**Table of outward shift of the neighbours and maximum shift of a host atom, aluminium vacancies**

Below are 15 aluminium vacancies with their outward shift of the neighbours and maximum shift of a host atom. Each value was computed in MACE 0.3.16 at the MACE-MPA-0 level.

```
crystal     crystal structure                                                               defect  mean outward shift of neighbours (Å)  max. shift of a host atom (Å)
Al2GaN3                Cmc2_1                           Al vacancy (site 1 of 2), cell of 47 atoms                                 0.233                          0.242
AlBN2                     R3m                                         Al vacancy, cell of 27 atoms                                 0.028                          0.147
HfAl                   P4/mmm                                         Al vacancy, cell of 31 atoms                                 0.005                          0.055
MgAl2                   P-3m1                                         Al vacancy, cell of 26 atoms                                -0.007                          0.052
ThAl8Fe4               I4/mmm                          Al vacancy (14-fold site), cell of 25 atoms                                -0.009                          0.263
TiAlNi2               Heusler                                         Al vacancy, cell of 31 atoms                                -0.041                          0.041
Al7Ni                    C2/m                Al vacancy (next to 11 Al and 1 Ni), cell of 31 atoms                                -0.057                          0.470
GaAlP2                    R3m                                         Al vacancy, cell of 27 atoms                                -0.130                          0.153
AlP                     I-4m2  Al vacancy, −2% biaxial strain in the (001) plane, cell of 31 atoms                                -0.154                          0.158
Al5InSb6                   Pm                           Al vacancy (site 5 of 5), cell of 23 atoms                                -0.234                          0.266
GaAlSb2                 P-4m2                                         Al vacancy, cell of 31 atoms                                -0.254                          0.263
Al2BAs3                  P3m1                           Al vacancy (site 2 of 2), cell of 23 atoms                                -0.274                          0.321
Al2Ga2AsP3                R3m                  Al vacancy (next to 3 As and 1 P), cell of 31 atoms                                -0.295                          0.339
Al8SbAs7                   C2                           Al vacancy (site 2 of 4), cell of 31 atoms                                -0.325                          0.839
Al2AsP                   P3m1                  Al vacancy (next to 3 As and 1 P), cell of 35 atoms                                -0.387                          0.503
```

- Of all entries, the Al vacancy in Al8SbAs7 shows the largest maximum shift of a host atom, 0.839 Å. At the other end is the Al vacancy in TiAlNi2, with 0.041 Å.
- A larger outward shift of the neighbours usually goes with a smaller maximum shift of a host atom in this table.
- Not all pairs follow the trend. The Al vacancy in Al2GaN3 has a larger outward shift of the neighbours than the Al vacancy in TiAlNi2 (0.233 Å vs. -0.041 Å). Its maximum shift of a host atom is larger, though: 0.242 Å vs. 0.041 Å.
- The 4 crystals that contain arsenic have a mean maximum shift of a host atom of 0.500 Å. The rest average 0.192 Å.